## Density, formation energy and volume per atom of crystals that contain iron

For 10 crystals that contain iron, the density, formation energy and volume per atom listed here come from calculations with PBE, carried out in GPAW. The mean atomic mass does not come from the calculations at all but simply from the composition in the formula.

```
crystal	structure	density (g/cm³)	mean atomic mass (u)	formation energy (eV/atom)	volume per atom (Å³)
Fe5Pt3	Im-3m	13.01	108.06	-0.044	13.79
FeCo2	CdI2 type	8.50	57.90	0.039	11.31
Cr3Fe3Sn2	P-6m2	8.19	70.12	0.185	14.22
ZnCrInFe	P4mm	7.81	72.01	0.273	15.31
VFeSb	half-Heusler	7.80	76.18	-0.221	16.22
LaFe2Ge2	I4/mmm	7.53	79.17	-0.440	17.47
FeSn2H6	Fm-3m	5.34	33.26	0.271	10.33
Cs2ZrFe3F12	R-3m	3.84	41.81	-2.635	18.10
K2FeCuCl6	P4/mmm	2.81	41.03	-1.206	24.23
Be12Fe	I4/mmm	2.58	12.61	-0.042	8.11
```

- As a rule, crystals with a higher formation energy here have a smaller volume per atom, though the pattern is not without exceptions.
- ZnCrInFe and Be12Fe go against the tendency: ZnCrInFe has the higher formation energy of the two (0.273 eV/atom against -0.042 eV/atom), while its volume per atom is larger (15.31 Å³ against 8.11 Å³).
- At one end of the range stands K2FeCuCl6, whose volume per atom of 24.23 Å³ is the largest here. At the other end is Be12Fe, with 8.11 Å³.